### Cohesive energy and band gap across crystals of three elements

Using the unnamed code with r2SCAN+rVV10, we computed the cohesive energy and band gap of 6 crystals of three elements. The table summarizes the results. No calculation is needed for the mean atomic mass, which the formula fixes.

```
crystal	structure	cohesive energy (eV/atom)	mean atomic mass (u)	band gap (eV)
Ge2Sb2Te5	Cm	2.96	114.1	0.2
LiInTe2	chalcopyrite	3.07	94.2	1.9
ZnSnN2	Pna2_1	3.84	53.0	0.5
WSeS	P-3m1	5.48	98.3	1.0
ScOF	P2_1/c	6.78	26.7	5.0
HfSiO4	I4_1/amd	7.33	45.1	6.0
```

The largest band gap in the table belongs to HfSiO4 (6.0 eV), the smallest to Ge2Sb2Te5 (0.2 eV). Crystals with a higher cohesive energy tend to have a larger band gap as well. Despite a cohesive energy of 3.84 eV/atom, higher than the 3.07 eV/atom of LiInTe2, ZnSnN2 has a band gap of 0.5 eV, which is smaller than the 1.9 eV of LiInTe2.